This table holds the Drude plasma energy, maximum zone-centre phonon frequency without LO shift and product of resistivity and mean free path that I calculated for 6 crystals that contain nitrogen. The calculations were done with PBE in VASP.

```
crystal         Drude plasma energy (eV)  max. phonon at Γ, no LO shift (cm⁻¹)  resistivity × mean free path (×10⁻¹⁶ Ω m²)
ZrMoN2 (P-6m2)                     3.219                                596.54                                       14.62
NbCrN2 (P3m1)                      4.019                                594.82                                       12.53
Ti2N (R-3m)                        4.311                                606.20                                        8.86
ZrHfN2 (P-6m2)                     4.868                                631.31                                       13.65
ZrTi2N3 (Immm)                     6.779                                558.39                                        7.35
MoN (WC type)                      7.551                                478.86                                        5.59
```

The highest maximum zone-centre phonon frequency without LO shift in the table belongs to ZrHfN2 (631.31 cm⁻¹), the lowest to MoN (478.86 cm⁻¹). The maximum zone-centre phonon frequency without LO shift and the product of resistivity and mean free path tend to rise together: a higher maximum zone-centre phonon frequency without LO shift usually comes with a larger product of resistivity and mean free path. This does not hold for Ti2N and ZrMoN2. Although Ti2N has the higher maximum zone-centre phonon frequency without LO shift (606.20 cm⁻¹ against 596.54 cm⁻¹), its product of resistivity and mean free path of 8.86 ×10⁻¹⁶ Ω m² is smaller than that of ZrMoN2, 14.62 ×10⁻¹⁶ Ω m².